### Calculated volume per atom, effective electron mass, band gap and formation energy of crystals that contain sulfur

We calculated the volume per atom, effective electron mass, band gap and formation energy of 11 crystals that contain sulfur with PBEsol as implemented in VASP, and the table that follows reports the values obtained.

```
crystal       structure  volume per atom (Å³)  electron mass (mₑ)  band gap (eV)  formation energy (eV/atom)
MgCd2Te2S         I-4m2                30.526               0.119          1.077                       -0.58
Cd8Te3Se4S         P3m1                29.911               0.050          0.316                       -0.48
MgZn2HgSe2S2       Ima2                23.138               0.108          0.944                       -0.71
Zn5TeSe3S          Imm2                22.785               0.101          1.019                       -0.62
Ca4S3O            Pm-3m                20.568               0.412          2.112                       -2.24
Zn4HgS5             R3m                20.370               0.137          0.870                       -0.66
Zn4SiS6              Cc                19.191               0.232          1.605                       -0.71
Y4S3O3               Pm                18.367               0.964          2.163                       -2.87
Mg3ZnS4            Cmmm                16.986               0.272          1.191                       -1.24
Sn2SO5             C2/m                14.601               0.585          2.447                       -1.44
Mg6WSO12            R-3                10.142               3.198          2.963                       -2.37
```

The volume per atom spans a range from 10.142 Å³ for Mg6WSO12 up to 30.526 Å³ for MgCd2Te2S. A general tendency emerges from the data, in that a smaller volume per atom is usually found in crystals with a larger effective electron mass. One pair that departs from this trend is MgCd2Te2S and Zn5TeSe3S. Although the effective electron mass of MgCd2Te2S is larger (0.119 mₑ compared with 0.101 mₑ), its volume per atom of 30.526 Å³ is larger than the 22.785 Å³ found for Zn5TeSe3S. Splitting the table into the 3 crystals that contain tellurium and the rest, we obtain mean volume per atom values of 27.741 Å³ and 17.920 Å³, respectively.